Band gap and ionisation energy in films that contain magnesium

Values of band gap and ionisation energy are given for 14 films that contain magnesium. All were obtained from HSE03 calculations performed with VASP 6.6.1. Before these calculations, the structures had been relaxed with PBEsol.

```
crystal          crystal structure                    film  band gap (eV)  ionisation energy (eV)
YbMg2Sb2(0001)               P-3m1                  22.2 Å            1.4                     4.1
Mg2BrCl3(11-20)              P-6m2                   6.5 Å            4.1                     7.4
MgZnO2(11-20)                 P3m1                   8.2 Å            3.4                     6.6
MgZn3O4(11-20)                P3m1                   8.1 Å            3.1                     6.8
MgZnHgTe3(100)                Imm2                  11.2 Å            1.8                     5.6
MgTiO3(0001)                     –  9 Å, Mg at the surface            5.0                     6.9
Mg3Bi2(11-20)                P-3m1                   4.7 Å            1.3                     4.7
Mg4CdS5(100)                 I-4m2                   8.1 Å            3.5                     6.7
MgO(001)                 rock salt                  12.6 Å            4.7                     6.2
MgHg2SeS2(100)               I-4m2                   4.2 Å            2.2                     6.0
MgTi2SnO6(0001)                  –  9 Å, Sn at the surface            3.8                     6.4
SrMgTi2O6(0001)                  –  9 Å, Sr at the surface            3.2                     4.0
MgTi2GeO6(0001)                  –  9 Å, Ge at the surface            3.3                     6.7
Mg2SeS(11-20)                 R-3m                   9.4 Å            1.8                     5.3
```

The table shows a tendency for the band gap to rise with the ionisation energy. Although MgZn3O4(11-20) has a higher ionisation energy than MgO(001) (6.8 eV and 6.2 eV), its band gap of 3.1 eV is smaller than the 4.7 eV of MgO(001). In addition, MgZnHgTe3(100) has a higher ionisation energy than SrMgTi2O6(0001) (5.6 eV and 4.0 eV, respectively) but a smaller band gap (1.8 eV and 3.2 eV, respectively), which constitutes a further exception. The ionisation energy is highest for Mg2BrCl3(11-20), at 7.4 eV, and lowest for SrMgTi2O6(0001), at 4.0 eV. The ionisation energy of MgZn3O4(11-20) (6.8 eV) is close to that of MgTiO3(0001) (6.9 eV). Their band gap, however, differs clearly, at 3.1 eV and 5.0 eV.